### Band gap, formation energy and lattice parameter a for a set of crystals of space group Immm that contain nitrogen

The table lists band gap, formation energy and lattice parameter a for 9 crystals of space group Immm that contain nitrogen. All values were obtained from BEEF-vdW calculations in VASP 6.6.1.

| crystal | band gap (eV) | formation energy (eV/atom) | a (Å) |
|---|---|---|---|
| V3CN2 | 0.00 | −0.78 | 2.924 |
| Ti3CN2 | 0.00 | −1.43 | 3.026 |
| Hf3CN2 | 0.00 | −1.51 | 3.239 |
| Zr3CN2 | 0.00 | −1.48 | 3.283 |
| TaAl2N3O | 0.00 | −0.44 | 3.885 |
| Sc2TaN3O | 0.24 | −1.47 | 3.895 |
| Lu2TaN3O | 0.37 | −1.58 | 3.896 |
| Y2TaN3O | 0.36 | −1.71 | 3.919 |
| La2TaN3O | 0.46 | −1.79 | 4.017 |

- A larger lattice parameter a mostly goes with a larger band gap, though not in every case.
- Compared with Lu2TaN3O, Y2TaN3O has a larger lattice parameter a (3.919 Å versus 3.896 Å) and yet a smaller band gap (0.36 eV versus 0.37 eV).
- Despite similar lattice parameters a, 3.885 Å for TaAl2N3O and 3.895 Å for Sc2TaN3O, their band gaps differ clearly: 0.00 eV against 0.24 eV.
- Lattice parameters a range from 2.924 Å for V3CN2 to 4.017 Å for La2TaN3O.